For 9 crystals of four elements, the density of states near the Fermi level, formation energy and volume per atom were calculated with PBEsol, using VASP 6.6.1. The results are given in the following table.

| crystal | DOS within 0.2 eV of the Fermi level (states/eV per atom) | formation energy (eV/atom) | volume per atom (Å³) |
|---|---|---|---|
| GaIn3Te3Se (Immm) | 0.4 | -0.29 | 27.05 |
| In2Ag2SnSb (P-4m2) | 0.4 | 0.00 | 24.44 |
| Zn2Sn2TeSe3 (P4/mmm) | 0.2 | -0.30 | 23.53 |
| Zn3CdTe3Se (P4/mmm) | 0.5 | -0.20 | 22.83 |
| CuGeTeSe (P4/mmm) | 0.4 | -0.06 | 20.47 |
| PtGeTeS (R3m) | 0.5 | -0.10 | 19.59 |
| Zr2Hf2C3N (R3m) | 0.2 | -1.27 | 12.28 |
| Hf2Nb2AlN5 (I4/mmm) | 0.3 | -1.50 | 10.50 |
| RuWCN (Pmm2) | 0.7 | 0.16 | 9.95 |

The data show that a higher density of states near the Fermi level is usually found alongside a higher formation energy. One departure from this concerns In2Ag2SnSb and Zn3CdTe3Se. Although the formation energy of In2Ag2SnSb is higher, at 0.00 eV/atom against -0.20 eV/atom, its density of states near the Fermi level is lower, at 0.4 states/eV per atom against 0.5 states/eV per atom. The mean formation energy is -0.87 eV/atom among the 3 crystals that contain nitrogen and -0.16 eV/atom among the remainder. Among these crystals the formation energy is highest for RuWCN (0.16 eV/atom) and lowest for Hf2Nb2AlN5 (-1.50 eV/atom).